This log entry collects the mean nearest-neighbour distance, effective electron mass and effective hole mass of 10 crystals of space group R-3m, calculated at the r2SCAN+rVV10 level in VASP. The column for mean atomic mass is fixed by each formula and was not calculated.

```
crystal      mean atomic mass (u)  mean nearest-neighbour distance (Å)  electron mass (mₑ)  hole mass (mₑ)
AlAuO2                       64.0                                1.965               0.574           0.426
NaTlS2                       72.9                                2.759               0.397           0.782
As2Te2Se                     96.8                                2.806               0.099           0.257
Pb4As2Te2S5                 107.2                                2.880               0.200           0.279
NaCuI2                       85.1                                2.954               0.399           1.110
GeSb2Te4                    118.1                                2.987               0.141           0.086
LiYTe2                       87.8                                3.045               0.393           0.401
Bi2Te3                      160.2                                3.105               0.121           0.166
PbBi2Te4                    162.2                                3.135               0.141           0.191
PbI2                        153.7                                3.233               0.360           0.996
```

- PbI2 has the largest mean nearest-neighbour distance of the set, 3.233 Å, while the smallest mean nearest-neighbour distance is that of AlAuO2, 1.965 Å.
- Set side by side, mean atomic mass and mean nearest-neighbour distance mostly move in the same direction, a higher mean atomic mass going with a larger mean nearest-neighbour distance.
- An exception is As2Te2Se against NaCuI2. Its mean atomic mass is higher (96.8 u against 85.1 u), yet its mean nearest-neighbour distance is smaller (2.806 Å against 2.954 Å).